Here are 16 crystals that contain mercury. Their mean nearest-neighbour distance and density were calculated with PET-OMat-S in UPET 0.3.1.

| crystal | mean nearest-neighbour distance (Å) | density (g/cm³) |
|---|---|---|
| HgPbTe2 (P4/mmm) | 3.19 | 8.5 |
| CdHgS2 (P3m1) | 2.58 | 5.9 |
| Be5Hg2TeS6 (R3m) | 2.21 | 4.8 |
| Cd6HgTe7 (R3m) | 2.87 | 5.8 |
| Ni2HgSn (P-3m1) | 2.64 | 10.3 |
| MgZn2Hg3Te6 (P3m1) | 2.78 | 6.2 |
| GaAgHg2Se4 (I-42m) | 2.55 | 6.6 |
| SrHgO2 (Pnma) | 2.32 | 8.1 |
| CdCu2HgS4 (P3m1) | 2.37 | 5.4 |
| Cu2HgSnS4 (I-4) | 2.37 | 5.5 |
| Cu4Hg2GeSnS8 (Amm2) | 2.35 | 5.4 |
| Be3HgSeS3 (P3m1) | 2.19 | 4.7 |
| Hg3PbTe2Se2 (R3m) | 3.00 | 9.0 |
| BaHgF4 (R-3m) | 2.49 | 6.4 |
| LiHgPO4 (Pnma) | 1.74 | 5.7 |
| Ti2HgSn (Pmmm) | 2.98 | 9.0 |

- The density ranges from 4.7 g/cm³ for Be3HgSeS3 to 10.3 g/cm³ for Ni2HgSn.
- Where the mean nearest-neighbour distance is larger, the density is mostly higher as well.
- Cd6HgTe7 breaks the pattern relative to SrHgO2, with a larger mean nearest-neighbour distance (2.87 Å vs 2.32 Å) but a lower density (5.8 g/cm³ vs 8.1 g/cm³).
- The 6 crystals that contain sulfur have a mean density of 5.3 g/cm³, the others 7.6 g/cm³.
- With almost equal mean nearest-neighbour distance (2.32 Å and 2.35 Å), SrHgO2 and Cu4Hg2GeSnS8 still differ clearly in density (8.1 g/cm³ and 5.4 g/cm³).

Some of these crystals exist only on paper, and calculations of this kind can't show which of them can be made.